Table lists 13 crystals of four elements with density and formation energy, calculated with PBEsol in the unnamed code.

```
crystal      structure  density (g/cm³)  formation energy (eV/atom)
KNa2SbS4         I-42m              2.9                      −0.826
Sc2GeTe2Se2         C2              5.3                      −0.987
Zr2SiGeO8        I-4m2              5.0                      −2.915
SrCdRuO4          I4mm              6.8                      −1.503
La2TiRuO6       P4/mmm              7.2                      −2.728
Hf2Ta3NbN6       P-6m2             13.9                      −1.442
Zr3Ta3Al2C4       P3m1              8.9                      −0.732
AlGa3AsN3           Cm              5.4                      −0.418
Zr2Hf2NbO10       R-3m              8.3                      −3.257
Zn2CdHg3Te6         P1              7.0                      −0.264
Y2AlGaPd8         Cmmm              9.2                      −0.806
MnCo2MoP2       Pmn2_1              8.0                      −0.695
Mg4Zn3NiO8        P3m1              4.2                      −1.908
```

Range of formation energy: from −3.257 eV/atom for Zr2Hf2NbO10 to −0.264 eV/atom for Zn2CdHg3Te6. Checked formation energy against density: no clear connection in these data. Mean formation energy: −2.462 eV/atom for the 5 crystals that contain oxygen, −0.771 eV/atom for the others.